# Calculated mean nearest-neighbour distance and density of crystals that contain lead

Here we look at 16 crystals that contain lead. Their mean nearest-neighbour distance and density were calculated in UPET 0.3.1 with PET-OMat-S, and the table below shows the results.

| crystal | structure | mean nearest-neighbour distance (Å) | density (g/cm³) |
|---|---|---|---|
| Pb5TeSe4 | C2/m | 3.113 | 7.9 |
| Fe3GePb2 | P-6m2 | 2.560 | 10.0 |
| ZrCo2PbO6 | P4/mmm | 2.014 | 8.0 |
| ZrNbPb2O6 | P4/mmm | 2.231 | 8.1 |
| CoAg2Pb | Heusler | 2.916 | 10.5 |
| MnHgPb2O4 | P4/mmm | 2.269 | 8.2 |
| PbCl2 | Pnma | 2.849 | 5.5 |
| Au2PbP2 | Cmcm | 2.428 | 10.2 |
| CdPb3Te4 | Imma | 3.127 | 7.6 |
| SnPb | P-6m2 | 2.926 | 6.7 |
| Ca2HfPbO6 | I4/m | 2.159 | 6.8 |
| ZrPb | CsCl type | 3.154 | 10.3 |
| Pb8Te3SeS4 | Pm | 3.024 | 7.6 |
| PbIBr | P4/nmm | 3.318 | 6.0 |
| GePb | I-4m2 | 2.975 | 8.8 |
| La5Pb3Cl | P6_3/mcm | 3.249 | 7.8 |

The mean nearest-neighbour distance ranges from 2.014 Å for ZrCo2PbO6 up to 3.318 Å for PbIBr. A plot of the density against the mean nearest-neighbour distance would show the points scattered without a clear trend. Pb5TeSe4 and ZrPb have nearly equal mean nearest-neighbour distances, 3.113 Å and 3.154 Å, yet quite different densities, 7.9 g/cm³ and 10.3 g/cm³.